Crystals of space group C2/m: minimum direct gap and volume per atom

The table lists the minimum direct gap and volume per atom of 15 crystals of space group C2/m, calculated with PBE+D3(BJ) in GPAW 26.7.0.

```json
[
  {"crystal": "AuBiCl4", "minimum direct gap (eV)": 1.09, "volume per atom (Å³)": 28.55},
  {"crystal": "NbBiCl8", "minimum direct gap (eV)": 0.52, "volume per atom (Å³)": 27.68},
  {"crystal": "Hg3Bi2S2Cl8", "minimum direct gap (eV)": 3.03, "volume per atom (Å³)": 26.74},
  {"crystal": "BiSe2", "minimum direct gap (eV)": 0.68, "volume per atom (Å³)": 26.69},
  {"crystal": "CuAsBr4", "minimum direct gap (eV)": 0.25, "volume per atom (Å³)": 26.06},
  {"crystal": "LiBiCl4", "minimum direct gap (eV)": 3.03, "volume per atom (Å³)": 25.37},
  {"crystal": "InAgCl4", "minimum direct gap (eV)": 1.87, "volume per atom (Å³)": 24.92},
  {"crystal": "BiSeS", "minimum direct gap (eV)": 0.92, "volume per atom (Å³)": 24.86},
  {"crystal": "CaMg2Cl6", "minimum direct gap (eV)": 5.09, "volume per atom (Å³)": 23.76},
  {"crystal": "Sn2SeS3", "minimum direct gap (eV)": 1.02, "volume per atom (Å³)": 23.20},
  {"crystal": "ZnCdCl4", "minimum direct gap (eV)": 3.86, "volume per atom (Å³)": 22.97},
  {"crystal": "HfPtSe4", "minimum direct gap (eV)": 0.49, "volume per atom (Å³)": 22.72},
  {"crystal": "TiSn4S10", "minimum direct gap (eV)": 0.66, "volume per atom (Å³)": 21.69},
  {"crystal": "NbS2Cl2", "minimum direct gap (eV)": 1.34, "volume per atom (Å³)": 21.07},
  {"crystal": "Y4TeSeO4", "minimum direct gap (eV)": 1.65, "volume per atom (Å³)": 17.98}
]
```

Volume per atom and minimum direct gap do not appear to be related in any clear way here. AuBiCl4 and Y4TeSeO4 mark the two ends of the volume per atom range, at 28.55 Å³ and 17.98 Å³ respectively.